**Elastic constant C11, elastic constant C12 and shear modulus of crystals that contain thallium**

The following table gives calculated elastic constant C11, elastic constant C12 and shear modulus for 8 crystals that contain thallium. The calculations used PBE and were carried out with GPAW.

\begin{tabular}{lrrrr}
\hline
crystal & structure & C11 (GPa) & C12 (GPa) & shear modulus (GPa) \\
\hline
TlI & rock salt & 33 & 4.36 & 6 \\
TlPbI3 & cubic perovskite & 38 & 4.36 & 5 \\
TlBr & rock salt & 35 & 7.10 & 6 \\
CsTlICl & P4mm & 19 & 11.72 & 4 \\
TlSe & I4/mcm & 32 & 14.72 & 9 \\
Cs2GaTlF6 & Fm-3m & 61 & 21.00 & 13 \\
Li2TlPb & Heusler & 39 & 25.99 & 12 \\
LuTl3 & Cu3Au type & 58 & 40.49 & 13 \\
\hline
\end{tabular}

Within the table, the elastic constant C11 is highest for Cs2GaTlF6, at 61 GPa, and lowest for CsTlICl, at 19 GPa. A higher elastic constant C11 goes, for most of the crystals, with a higher shear modulus.

TlPbI3 and TlSe run against the tendency: with an elastic constant C11 of 38 GPa against 32 GPa, TlPbI3 has the higher elastic constant C11, whereas its shear modulus, 5 GPa against 9 GPa, is lower. The 3 crystals that contain iodine have a mean elastic constant C11 of 30 GPa, compared with 45 GPa for the others.